**Results for crystals that contain cadmium: density and elastic constant C11**

Calculations with PET-OMat-S in UPET gave the density and elastic constant C11 of the 16 crystals that contain cadmium shown below.

| crystal | density (g/cm³) | C11 (GPa) |
|---|---|---|
| CaCd (CsCl type) | 4.43 | 40 |
| Mg2Cd4Te3S3 (P3m1) | 4.50 | 62 |
| NaCdSb (P4/nmm) | 5.01 | 48 |
| Cd2TeS (P3m1) | 5.14 | 61 |
| Cd4Te2SeS (P3m1) | 5.29 | 60 |
| ZnCd2Te3 (I-4m2) | 5.48 | 61 |
| CdCo3O4 (P-4m2) | 5.50 | 175 |
| CdSnPN (P3m1) | 5.51 | 74 |
| CdGeSbN (P3m1) | 5.81 | 100 |
| CdCu2O3 (P6_3mc) | 5.99 | 126 |
| La2CdCu (P4/mmm) | 6.87 | 66 |
| CdBi2O6 (P-31m) | 7.74 | 182 |
| LiCd2Ru (Heusler) | 8.07 | 102 |
| ScAlCdAu (F-43m) | 8.29 | 90 |
| Cd2Pt (antifluorite) | 10.32 | 95 |
| Cd2Ni6HgPb3 (P-6m2) | 10.65 | 159 |

The highest density in the table belongs to Cd2Ni6HgPb3 (10.65 g/cm³), the lowest to CaCd (4.43 g/cm³). Where the density is higher, the elastic constant C11 is mostly higher too. An exception is ScAlCdAu. With a higher density than CdCo3O4 (8.29 g/cm³ and 5.50 g/cm³), it has the lower elastic constant C11 (90 GPa and 175 GPa).